The data set covers 10 fluorine interstitials. For each of them the maximum gap near the Fermi level and maximum atomic spin moment were calculated in GPAW 26.7.0 with HSE06@PBE, and the results are listed in the table. The calculations start from crystal structures that had previously been relaxed with PBEsol.

| crystal | crystal structure | defect | max. gap near the Fermi level (eV) | max. spin moment of an atom (μB) |
|---|---|---|---|---|
| PbClF | Pmmn | F interstitial, −2% biaxial strain in the (100) plane, cell of 25 atoms | 3.057 | 0.260 |
| CsCl | CsCl type | F interstitial, cell of 33 atoms | 4.533 | 0.295 |
| SiGeO4 | P2_1 | F interstitial, cell of 25 atoms | 3.168 | 0.375 |
| BaPbF6 | R-3m | F interstitial, +1.6% biaxial strain in the (0001) plane, cell of 25 atoms | 4.308 | 0.292 |
| SrCaF4 | R-3m | F interstitial, cell of 25 atoms | 6.565 | 0.422 |
| RbKAl2F8 | Cmmm | F interstitial, cell of 25 atoms | 5.839 | 0.449 |
| BeO | wurtzite | F interstitial, cell of 37 atoms | 5.190 | 0.369 |
| MgF2 | P4_2/mnm | F interstitial, −2.4% biaxial strain in the (001) plane, cell of 25 atoms | 5.845 | 0.353 |
| LiAlO2 | R-3m | F interstitial, −0.75% biaxial strain in the (0001) plane, cell of 29 atoms | 4.878 | 0.320 |
| SnO2 | P4_2/mnm | F interstitial, cell of 25 atoms | 1.842 | 0.280 |

The maximum gaps near the Fermi level and maximum atomic spin moments in the table broadly rise together, so that a crystal with a larger maximum gap near the Fermi level usually also has a larger maximum atomic spin moment. An example that runs the other way is the F interstitial in LiAlO2, whose maximum gap near the Fermi level of 4.878 eV is larger than the 3.168 eV of the F interstitial in SiGeO4, while its maximum atomic spin moment, 0.320 μB, is smaller than the 0.375 μB found for the F interstitial in SiGeO4. The F interstitial in RbKAl2F8 and the F interstitial in MgF2 have nearly the same maximum gap near the Fermi level, 5.839 eV and 5.845 eV, but clearly different maximum atomic spin moments, 0.449 μB and 0.353 μB. The maximum gap near the Fermi level ranges from 1.842 eV for the F interstitial in SnO2 up to 6.565 eV for the F interstitial in SrCaF4.